**Calculated mean nearest-neighbour distance and formation energy of crystals that contain platinum**

This table holds calculated mean nearest-neighbour distance and formation energy for 8 crystals that contain platinum. The calculations were done in GPAW 26.7.0 at the PBEsol level.

```json
[
  {"crystal": "Co2PtRh", "structure": "P3m1", "mean nearest-neighbour distance (Å)": 2.536, "formation energy (eV/atom)": 0.0658},
  {"crystal": "TaPt", "structure": "CsCl type", "mean nearest-neighbour distance (Å)": 2.782, "formation energy (eV/atom)": -0.2837},
  {"crystal": "AlPt", "structure": "P4/mmm", "mean nearest-neighbour distance (Å)": 2.663, "formation energy (eV/atom)": -0.9214},
  {"crystal": "RbNaPtI6", "structure": "F-43m", "mean nearest-neighbour distance (Å)": 2.947, "formation energy (eV/atom)": -0.8785},
  {"crystal": "BaZrPt4", "structure": "F-43m", "mean nearest-neighbour distance (Å)": 2.864, "formation energy (eV/atom)": -0.5364},
  {"crystal": "La2PtSi6", "structure": "Amm2", "mean nearest-neighbour distance (Å)": 2.533, "formation energy (eV/atom)": -0.5745},
  {"crystal": "Ag2PtH4", "structure": "I4/mmm", "mean nearest-neighbour distance (Å)": 1.852, "formation energy (eV/atom)": 0.0950},
  {"crystal": "Hf2Pt2SeS7", "structure": "Cm", "mean nearest-neighbour distance (Å)": 2.427, "formation energy (eV/atom)": -0.9049}
]
```

For this set of crystals, the mean nearest-neighbour distance and the formation energy appear to vary independently of each other.